# Crystals that contain zirconium: density and effective hole mass

The table below lists the density and effective hole mass of 19 crystals that contain zirconium, as calculated with PBEsol in VASP.

| crystal | structure | density (g/cm³) | hole mass (mₑ) |
|---|---|---|---|
| ZrHf3Pb4O12 | I4mm | 9.69 | 0.55 |
| ZrHfPb2O6 | Pm | 9.08 | 0.57 |
| ZrSn2Pb3O9 | P4/mmm | 8.79 | 1.65 |
| ZrRuTe | half-Heusler | 8.72 | 0.70 |
| ZrSnPb2O6 | Pmm2 | 8.50 | 0.63 |
| PbZrO3 | Amm2 | 7.95 | 0.57 |
| Zr2HfGeO8 | P-4m2 | 7.19 | 1.31 |
| Ba3ZrHfO7 | I4mm | 6.97 | 1.34 |
| Zr3GeO8 | R-3m | 6.29 | 1.06 |
| ZrGeSn2O8 | Pm | 6.28 | 1.58 |
| ZrZn2GeO6 | R3 | 6.12 | 3.51 |
| BaZrAl2O6 | Imm2 | 5.76 | 1.34 |
| Zr3TiO8 | I-42m | 5.69 | 1.59 |
| Zr2SN2 | P-3m1 | 5.65 | 0.41 |
| ZrGe2SnO6 | I4mm | 5.55 | 1.07 |
| NaLaZr2O6 | I-42m | 5.46 | 1.20 |
| Li2ZrTeO6 | R3 | 5.08 | 2.64 |
| Zr2HfTiS4O4 | C2 | 4.74 | 0.33 |
| Zr3TiS8 | Pmm2 | 3.47 | 0.40 |

The effective hole mass ranges from 0.33 mₑ for Zr2HfTiS4O4 to 3.51 mₑ for ZrZn2GeO6. In these data the density shows no consistent dependence on the effective hole mass. For the 3 crystals that contain sulfur, the effective hole mass averages 0.38 mₑ. The other crystals have a mean value of 1.33 mₑ.